Using CP2K with PBE, work function and density of states near the Fermi level were computed for 14 films with (10-10) faces, and these values make up the table below.

```
crystal,crystal structure,film,work function (eV),DOS within 0.2 eV of the Fermi level (states/eV per atom)
PdRu(10-10),–,"9 Å, Ru at the surface",5.33,2.0
Lu(10-10),hcp,15.2 Å,3.26,1.7
Ti9Mo2(10-10),–,"14 Å, Mo at the surface",4.35,1.3
NiCuTe2(10-10),P-3m1,7.2 Å,4.69,0.9
In3Ni2(10-10),P-3m1,3.8 Å,4.18,0.9
TiCuSn(10-10),P6_3mc,15.3 Å,4.49,0.7
FeGe(10-10),P6/mmm,5.7 Å,3.94,0.6
ZrHf2C3(10-10),P-3m1,8.6 Å,3.99,0.6
Nb2AlC(10-10),P6_3/mmc,13.5 Å,3.99,0.5
TiWN2(10-10),P-3m1,4.9 Å,4.27,0.5
Al6Cu2Ru(10-10),P-3m1,7.1 Å,4.36,0.5
NbAl5(10-10),P6_322,13.0 Å,3.93,0.5
MoC(10-10),NiAs type,7.5 Å,4.66,0.4
HfTa2C3(10-10),P-3m1,11.0 Å,4.49,0.3
```

For this set, knowing work function tells us little about density of states near the Fermi level. For Ti9Mo2(10-10) the work function is 4.35 eV, for Al6Cu2Ru(10-10) it is 4.36 eV, nearly equal. Their density of states near the Fermi level, however, is 1.3 states/eV per atom and 0.5 states/eV per atom respectively.

At the top of the range stands PdRu(10-10), with a density of states near the Fermi level of 2.0 states/eV per atom. At the bottom stands HfTa2C3(10-10), with 0.3 states/eV per atom. If only the 4 crystals that contain carbon are taken, the mean density of states near the Fermi level is 0.5 states/eV per atom. Without them it is 1.0 states/eV per atom.